**Effective hole mass, effective electron mass and band gap for a set of crystals of space group R3m**

This table summarises the effective hole mass, effective electron mass and band gap of 6 crystals of space group R3m. The values are not measured but were calculated with LDA in CP2K.

| crystal | hole mass (mₑ) | electron mass (mₑ) | band gap (eV) |
|---|---|---|---|
| SnPbSeC | 0.57 | 0.3 | 0.3 |
| Al2Ga2Sb3As | 0.11 | 0.1 | 0.4 |
| Sc2TeSeS | 0.23 | 0.7 | 0.8 |
| AlGa2In2P5 | 0.20 | 0.1 | 0.8 |
| Mg6CdTe5Se2 | 0.35 | 0.2 | 1.2 |
| SnC | 0.34 | 0.3 | 1.6 |

The band gap is largest for SnC, at 1.6 eV, and smallest for SnPbSeC, at 0.3 eV. The effective electron mass and the band gap show no discernible correlation here.